The lattice parameter b, lattice parameter a and formation energy of 8 crystals of space group Ama2 that contain sulfur were calculated with PBEsol in VASP 6.6.1, and the results are collected in the following table.

| crystal | b (Å) | a (Å) | formation energy (eV/atom) |
|---|---|---|---|
| In2CuAgS4 | 7.913 | 7.937 | -0.4213 |
| CdAg2SnSe2S2 | 8.219 | 8.432 | -0.2341 |
| CdAg2SnS4 | 8.170 | 8.186 | -0.3424 |
| Ag2HgSnS4 | 8.201 | 8.182 | -0.2345 |
| Zn2GaAgS4 | 7.670 | 7.617 | -0.6238 |
| MgAg2GeS4 | 7.971 | 8.041 | -0.5327 |
| ZnAg2SnS4 | 8.083 | 8.019 | -0.3699 |
| GaCuS2 | 7.460 | 7.478 | -0.5724 |

The lattice parameter b and the lattice parameter a tend to rise together: where the lattice parameter b is larger, the lattice parameter a is usually larger too. Ag2HgSnS4 and CdAg2SnS4 go against this tendency. Ag2HgSnS4 has the larger lattice parameter b (8.201 Å against 8.170 Å), yet its lattice parameter a is smaller: 8.182 Å against 8.186 Å. The 4 crystals that contain tin have a mean lattice parameter a of 8.205 Å, while the others average 7.768 Å.